For 6 crystals with the Heusler structure, the densities of states near the Fermi level were calculated with PBE+SOC using Elk. The results are collected in the following table. The crystal structures used in these calculations had previously been relaxed with PBE. The column for mean atomic mass is computed from the formula of each crystal and is independent of the method used.

| crystal | DOS within 0.2 eV of the Fermi level (states/eV per atom) | mean atomic mass (u) |
|---|---|---|
| LiTaRu2 | 0.9 | 98 |
| ZrCu2Au | 0.6 | 104 |
| LiGa2Ir | 0.4 | 85 |
| ZrCdCu2 | 0.4 | 83 |
| Li2MgCd | 0.4 | 38 |
| Li2MgPb | 0.3 | 61 |

As a rule, the crystals whose density of states near the Fermi level is higher are also those whose mean atomic mass is higher. The tendency is not without exceptions. One departure from the trend concerns LiTaRu2 and ZrCu2Au. With a density of states near the Fermi level of 0.9 states/eV per atom, LiTaRu2 lies above ZrCu2Au at 0.6 states/eV per atom, but its mean atomic mass, 98 u, is lower than that of ZrCu2Au, 104 u.